This table covers 10 crystals that contain gallium. For each of them it gives the minimum optical phonon frequency, volume per atom and Debye temperature. The values come from SevenNet-0 calculations run in SevenNet.

| crystal | structure | min. optical phonon at Γ (cm⁻¹) | volume per atom (Å³) | elastic Debye temperature (K) |
|---|---|---|---|---|
| MgScGaO4 | R3m | 116.0 | 11.59 | 562 |
| Lu2AlGaO6 | Cm | 79.3 | 12.06 | 397 |
| AlGaPN | Pmm2 | 135.3 | 15.72 | 412 |
| Ga2AsP | P-4m2 | 97.7 | 22.14 | 301 |
| GaIn2P3 | Cc | 66.0 | 24.34 | 289 |
| Al2Ga4Sb3P3 | P-4m2 | 38.8 | 24.85 | 249 |
| AlGa3Bi2As2 | Cm | 39.6 | 28.17 | 178 |
| Ga4InSb4P | Cm | 40.4 | 29.19 | 195 |
| Ga3InSb4 | Amm2 | 41.6 | 31.66 | 173 |
| GaIn2Sb3 | Cc | 38.9 | 34.33 | 160 |

- In most pairs of crystals, the one with the higher Debye temperature also has the higher minimum optical phonon frequency.
- An exception appears with Al2Ga4Sb3P3 and Ga3InSb4. With 249 K, Al2Ga4Sb3P3 has the higher Debye temperature, while Ga3InSb4 has 173 K. The minimum optical phonon frequency of Al2Ga4Sb3P3, 38.8 cm⁻¹, is lower than the 41.6 cm⁻¹ of Ga3InSb4.
- No crystal in the table exceeds the minimum optical phonon frequency of AlGaPN, which is 135.3 cm⁻¹. None falls below that of Al2Ga4Sb3P3, which is 38.8 cm⁻¹.